### Point defects in crystals that contain chlorine and their outward shift of the neighbours, defect formation energy and maximum shift of a host atom

The table below gives the outward shift of the neighbours, defect formation energy and maximum shift of a host atom of 12 point defects in crystals that contain chlorine. All values come from PET-OMat-S calculations carried out in UPET.

| crystal | crystal structure | defect | mean outward shift of neighbours (Å) | defect formation energy (eV) | max. shift of a host atom (Å) |
|---|---|---|---|---|---|
| CsRbICl | P4mm | Rb vacancy, cell of 31 atoms | 0.19 | 2.6 | 0.75 |
| K2BrCl | P4/mmm | Cl vacancy, cell of 31 atoms | 0.15 | 3.9 | 0.34 |
| Li2ReCl6 | – | Re-on-Li antisite, sheet, cell of 36 atoms | -0.14 | 6.0 | 0.20 |
| Ca2AsCl | P3m1 | Cl vacancy, +1.5% biaxial strain in the (0001) plane, cell of 35 atoms | 0.12 | 4.5 | 0.17 |
| Na6S2ClO8F | Fm-3m | Cl-on-S antisite, cell of 36 atoms | -0.03 | 8.1 | 0.14 |
| NaCl | rock salt | Na vacancy, cell of 53 atoms | 0.11 | -1.2 | 0.11 |
| CsRbZrCl6 | F-43m | Rb vacancy, cell of 35 atoms | 0.10 | 3.7 | 0.10 |
| Li6VCl8 | Fm-3m | Cl vacancy (5-fold site), cell of 29 atoms | 0.04 | 4.2 | 0.10 |
| Ca6BiPCl6 | P4/mmm | Cl vacancy (site 2 of 3), cell of 27 atoms | 0.08 | 4.3 | 0.08 |
| Sr3AsCl3 | Pm-3m | Cl vacancy, cell of 27 atoms | 0.07 | 4.5 | 0.07 |
| K5Br2Cl3 | C2/m | Br vacancy, cell of 29 atoms | 0.04 | 4.0 | 0.07 |
| K2NaCl3 | P-3m1 | Cl vacancy (next to 3 K and 3 Na), cell of 23 atoms | 0.03 | 4.6 | 0.07 |

On the whole, the defect formation energy falls as the outward shift of the neighbours rises, although the trend admits exceptions. One exception concerns the Cl vacancy in Ca2AsCl and the Br vacancy in K5Br2Cl3: the Cl vacancy in Ca2AsCl has the larger outward shift of the neighbours, 0.12 Å compared with 0.04 Å, but its defect formation energy, 4.5 eV, is higher than the 4.0 eV of the Br vacancy in K5Br2Cl3. The Cl vacancy in K2BrCl and the Na vacancy in NaCl form a further exception. The Cl vacancy in K2BrCl has the larger outward shift of the neighbours (0.15 Å against 0.11 Å), but its defect formation energy of 3.9 eV is higher than the -1.2 eV of the Na vacancy in NaCl. The Rb vacancy in CsRbICl shows the largest outward shift of the neighbours in the table (0.19 Å), while the Re-on-Li antisite in Li2ReCl6 shows the smallest (-0.14 Å).